The table lists the minimum direct gap and electron affinity of 10 films that contain oxygen, calculated with vdW-DF-C09 in SIESTA 5.4.2. All calculations use structures relaxed earlier with PBE.

```
crystal         crystal structure    film  minimum direct gap (eV)  electron affinity (eV)
Cu2O(111)                   Pn-3m  10.0 Å                      0.5                   4.416
LaTaO4(010)                Cmc2_1  15.0 Å                      3.3                   2.898
ScInO3(100)                  C2/m  11.6 Å                      2.0                   4.190
Sr2ZrTiO6(100)               I4/m   8.5 Å                      2.9                   3.010
SiGeO4(001)                  P2/c   7.0 Å                      2.6                   4.620
NaLuO2(001)              I4_1/amd   7.5 Å                      3.1                   1.161
TiWO5(100)                 Pmn2_1   3.8 Å                      2.6                   4.153
TaNO(001)                  P2_1/c  10.3 Å                      1.8                   5.053
HfO2(001)                  rutile   4.9 Å                      2.7                   1.969
ZrTiO4(001)                  P2/c   5.2 Å                      3.0                   3.079
```

The largest minimum direct gap in the table belongs to LaTaO4(010) (3.3 eV), the smallest to Cu2O(111) (0.5 eV). On the whole, as electron affinity rises, minimum direct gap falls, with some departures. ZrTiO4(001) and HfO2(001) do not fit. The electron affinity is larger for ZrTiO4(001) (3.079 eV against 1.969 eV), while the minimum direct gap of ZrTiO4(001) is larger (3.0 eV against 2.7 eV).